### Table of band gap and volume per atom for crystals that contain beryllium

For 8 crystals that contain beryllium, band gap and volume per atom were calculated with PBEsol using GPAW 26.7.0 and are tabulated below.

| crystal | structure | band gap (eV) | volume per atom (Å³) |
|---|---|---|---|
| Zn5Be | R32 | 0.00 | 13.0 |
| BeTe | NiAs type | 0.00 | 18.7 |
| ZrBe12 | I4/mmm | 0.00 | 9.0 |
| ZnBeGeSnP4 | I-4 | 0.86 | 19.8 |
| Be4GaRe | F-43m | 0.00 | 9.9 |
| Zn3BeTe4 | P-43m | 1.81 | 26.2 |
| ZnBeCd2Se4 | Pmm2 | 1.10 | 23.5 |
| Zn2BeTeSe2 | P3m1 | 1.34 | 22.2 |

In most cases a crystal with a larger volume per atom also has a larger band gap. Compared with Zn2BeTeSe2, ZnBeCd2Se4 has the larger volume per atom (23.5 Å³ against 22.2 Å³), yet its band gap of 1.10 eV is smaller than the 1.34 eV of Zn2BeTeSe2.

The largest volume per atom belongs to Zn3BeTe4, at 26.2 Å³. The smallest volume per atom belongs to ZrBe12, at 9.0 Å³. Mean volume per atom: 20.9 Å³ for the 5 crystals that contain zinc, 12.5 Å³ for the rest.